## Calculated gap between filled and empty levels and substitution energy for point defects in crystals that contain antimony

Here you will find 8 point defects in crystals that contain antimony together with their gap between filled and empty levels and substitution energy. Every value comes from an r2SCAN+D3(BJ) calculation run in VASP.

| crystal | crystal structure | defect | gap between filled and empty levels (eV) | substitution energy (eV) |
|---|---|---|---|---|
| SbSI | Pnma | Si-doped, cell of 24 atoms | 1.18 | 0.665 |
| Sb2Te3 | R-3m | Lu-doped, cell of 35 atoms | 0.62 | −3.395 |
| SbAs3Te6 | P2_1/m | P-doped, cell of 40 atoms | 0.42 | 0.444 |
| SbTe | P-3m1 | As-doped, cell of 48 atoms | 0.05 | 0.437 |
| InSbTe2S | R3m | P-doped, cell of 35 atoms | 0.00 | 0.824 |
| Sb2Te2Se | R-3m | As-doped, cell of 65 atoms | 0.00 | 1.039 |
| Sb4Te5Se | R3m | P-doped, cell of 40 atoms | 0.00 | 1.139 |
| Sb2TeSe2 | R3m | Si-doped, cell of 35 atoms | 0.00 | 2.224 |

On the whole, gap between filled and empty levels and substitution energy move in opposite directions here: a larger gap between filled and empty levels usually comes with a lower substitution energy. An example that goes the other way: the gap between filled and empty levels of Si-doped SbSI (1.18 eV) is larger than that of As-doped SbTe (0.05 eV), and still Si-doped SbSI has a higher substitution energy, 0.665 eV compared with 0.437 eV. Of the crystals in the table, 3 contain selenium. Their mean gap between filled and empty levels is 0.00 eV, while the rest average 0.45 eV. The defects are neutral, and their energies are for atoms exchanged with the pure elements.